Crystals of three elements: density and mean nearest-neighbour distance

Calculations with LDA in GPAW gave the density and mean nearest-neighbour distance listed here. The table holds 6 crystals of three elements.

```
crystal         structure  density (g/cm³)  mean nearest-neighbour distance (Å)
YGaP2                P3m1            3.710                                2.441
GeSeS          I2_12_12_1            4.311                                2.272
BaTiO3   cubic perovskite            6.301                                2.137
LuTlTe2              R-3m            8.627                                3.061
ZrNi4Cu             F-43m            9.140                                2.444
InNi3N              Pm-3m            9.402                                2.045
```

The density ranges from 3.710 g/cm³ for YGaP2 to 9.402 g/cm³ for InNi3N. There is no clear link between density and mean nearest-neighbour distance in these data.